### The lattice parameter a and Poisson's ratio of crystals with the Heusler structure

What follows is a table of 10 crystals with the Heusler structure together with their lattice parameter a and Poisson's ratio. The values are not measured but calculated, using PBE as implemented in VASP. Unlike the other columns, the mean atomic mass requires no calculation of this kind, since it is fixed by the formula alone.

| crystal | a (Å) | mean atomic mass (u) | Poisson's ratio |
|---|---|---|---|
| LiMg2Zn | 6.626 | 30.2 | 0.19 |
| Li2LaIn | 7.128 | 66.9 | 0.22 |
| Li2LaAl | 6.983 | 44.9 | 0.24 |
| Li2LaGa | 6.893 | 55.6 | 0.26 |
| Li2CdPb | 6.865 | 83.4 | 0.28 |
| ScInCu2 | 6.429 | 71.7 | 0.30 |
| LiCd2Ru | 6.497 | 83.2 | 0.34 |
| Al2CuRh | 6.002 | 55.1 | 0.36 |
| YZn2Cu | 6.541 | 70.8 | 0.40 |
| FeNi2Si | 5.651 | 50.3 | 0.43 |

A tendency can be seen between the two properties, in that a larger lattice parameter a usually comes with a lower Poisson's ratio. A departure from this tendency is seen for Li2LaAl and LiMg2Zn. Of the two, Li2LaAl has the larger lattice parameter a, 6.983 Å compared with 6.626 Å, whereas its Poisson's ratio, 0.24, is higher than the 0.19 of LiMg2Zn. The comparison of YZn2Cu with ScInCu2 also runs against the trend. With a lattice parameter a of 6.541 Å, YZn2Cu exceeds the 6.429 Å of ScInCu2 and thus has the larger lattice parameter a, but its Poisson's ratio (0.40) is higher than the value of 0.30 obtained for ScInCu2. Of the crystals listed, FeNi2Si has the highest Poisson's ratio, 0.43, and LiMg2Zn the lowest, at 0.19. Averaged over the 6 crystals that contain lithium, the Poisson's ratio comes to 0.26, compared with 0.37 for the remainder. Moving down a group of the periodic table, with all else kept the same, the Poisson's ratio does not change in one direction: Li2LaAl 0.24, Li2LaGa 0.26, Li2LaIn 0.22.